Effective hole mass and band gap computed for crystals of space group Cm that contain sulfur

This table contains calculated values of effective hole mass and band gap for 8 crystals of space group Cm that contain sulfur. The calculations used PBE+D3(BJ) and were carried out in GPAW 26.7.0. The column for mean atomic mass is derived from the composition alone. These results do not establish that all listed crystals can be made, and some of them exist only on paper.

```
crystal,hole mass (mₑ),band gap (eV),mean atomic mass (u)
Ta2BiPS4O4,1.3,2.1,66.2
Mo3Te2Se3S,1.2,0.7,90.2
Mo4Te3S5,1.1,0.5,77.2
W2Mo2Se3S5,0.8,0.8,79.7
Hf2SnSe4S2,0.5,0.3,95.1
As4Se3S3,0.3,0.8,63.3
ZrHfSe2S2,0.3,0.5,82.0
ZrHf3Se2S6,0.3,0.4,81.4
```

In general, where the band gap is larger, the mean atomic mass is lower. The tendency does not hold for Mo3Te2Se3S compared with ZrHf3Se2S6. Although the band gap of Mo3Te2Se3S is larger (0.7 eV against 0.4 eV), its mean atomic mass, 90.2 u, is higher than the 81.4 u of ZrHf3Se2S6. Band gap ranges from 0.3 eV for Hf2SnSe4S2 to 2.1 eV for Ta2BiPS4O4. For the subset of 3 crystals that contain hafnium, the average band gap is 0.4 eV. The complementary subset averages 1.0 eV.